### Results of a calculation of onset of strong absorption and minimum direct gap for crystals of space group I4/mmm that contain oxygen

Collected here are the onset of strong absorption and minimum direct gap of 7 crystals of space group I4/mmm that contain oxygen. None of the values is taken from experiment, since each was obtained in an r2SCAN calculation with VASP.

```json
[
  {"crystal": "Ti3Bi4O12", "onset of absorption above 10 per μm (eV)": 3.5, "minimum direct gap (eV)": 2.773},
  {"crystal": "Ba3PdO4", "onset of absorption above 10 per μm (eV)": 3.5, "minimum direct gap (eV)": 2.499},
  {"crystal": "Ta2PbBi2O9", "onset of absorption above 10 per μm (eV)": 4.0, "minimum direct gap (eV)": 3.181},
  {"crystal": "BaTa2Bi2O9", "onset of absorption above 10 per μm (eV)": 4.0, "minimum direct gap (eV)": 2.929},
  {"crystal": "CaTa2Bi2O9", "onset of absorption above 10 per μm (eV)": 4.1, "minimum direct gap (eV)": 3.153},
  {"crystal": "Ba2SnO4", "onset of absorption above 10 per μm (eV)": 4.6, "minimum direct gap (eV)": 3.761},
  {"crystal": "Ca2GeO4", "onset of absorption above 10 per μm (eV)": 5.4, "minimum direct gap (eV)": 4.438}
]
```

If only the 4 crystals that contain bismuth are considered, the average onset of strong absorption is 3.9 eV, whereas the other crystals give an average of 4.5 eV. A general tendency emerges from the data, in that a higher onset of strong absorption is usually found in crystals with a larger minimum direct gap. One pair that departs from this trend is Ta2PbBi2O9 and CaTa2Bi2O9. Although the minimum direct gap of Ta2PbBi2O9 is larger (3.181 eV compared with 3.153 eV), its onset of strong absorption of 4.0 eV is lower than the 4.1 eV found for CaTa2Bi2O9.